Collected below are the work function and density of states near the Fermi level of 9 films that contain nitrogen, obtained from LDA calculations carried out with CP2K 2026.2. Relaxation of the crystal structures had been carried out with PBE before the present calculations.

```
crystal	crystal structure	film	work function (eV)	DOS within 0.2 eV of the Fermi level (states/eV per atom)
Ti2AlN(11-20)	P6_3/mmc	6.0 Å	3.378	0.72
ZrInCN(110)	P4/mmm	7.0 Å	4.053	0.29
ScN(110)	rock salt	8.0 Å	3.556	0.13
Zr3N2(0001)	R-3c	10.5 Å	4.789	0.76
TiMo3CN(100)	Imm2	6.4 Å	4.405	0.91
Zr3TiN2(010)	Amm2	15.4 Å	3.640	0.78
Zr2CN(10-10)	R-3m	4.7 Å	4.439	0.56
ZrTiN(010)	Cmmm	3.8 Å	3.749	1.01
Ti3CN2(100)	P2_1/m	15.7 Å	4.035	0.42
```

The largest work function in the table, 4.789 eV, belongs to Zr3N2(0001), whereas Ti2AlN(11-20) has the smallest, 3.378 eV. In this set, knowing the density of states near the Fermi level of a crystal says little about its work function.